### Calculated mean nearest-neighbour distance, formation energy and density of crystals that contain silver

We calculate the mean nearest-neighbour distance, formation energy and density of 12 crystals that contain silver. We use r2SCAN and run the calculations in VASP 6.6.1. The table below shows the results. Mean atomic mass is a property of the formula. It is not an output of the calculations.

```
crystal              mean nearest-neighbour distance (Å)  formation energy (eV/atom)  mean atomic mass (u)  density (g/cm³)
AgBiTe2 (R-3m)                                      3.06                      −0.182                143.01             8.02
InAg3Au (R3m)                                       2.90                       0.018                127.08            11.33
InCu3AgBi (P-6m2)                                   2.61                       0.299                103.72             9.51
NbAg (P4/mmm)                                       2.76                       0.286                100.39             9.65
In2NiCu4Ag (Pm)                                     2.60                       0.015                 81.30             9.38
Ag2GePbS4 (Ama2)                                    2.37                      −0.415                 77.98             5.69
LiAgBi2O6 (R3)                                      2.13                      −0.999                 62.88             7.63
InAg2SbO5 (P4mm)                                    2.13                      −0.852                 59.15             6.82
Mg3ZnAg2 (P6_3/mmc)                                 2.70                       0.067                 59.01             5.19
Y2CuAgO4 (P-6m2)                                    2.02                      −2.589                 51.65             5.39
Al8Cu3Ag (C222)                                     2.53                      −0.081                 42.86             4.70
KAgSnF6 (F-43m)                                     2.15                      −2.508                 42.19             3.80
```

The table shows a trend. The formation energy is usually higher in crystals whose mean nearest-neighbour distance is larger. An exception is AgBiTe2 against InCu3AgBi: AgBiTe2 has the larger mean nearest-neighbour distance of the two (3.06 Å against 2.61 Å), yet its formation energy of −0.182 eV/atom is lower than that of InCu3AgBi (0.299 eV/atom). The 3 crystals that contain oxygen have a mean formation energy of −1.480 eV/atom. The others have a mean of −0.278 eV/atom. The mean nearest-neighbour distance of LiAgBi2O6 is 2.13 Å. The mean nearest-neighbour distance of KAgSnF6 is 2.15 Å, nearly the same. Yet the formation energy is −0.999 eV/atom for LiAgBi2O6 and −2.508 eV/atom for KAgSnF6.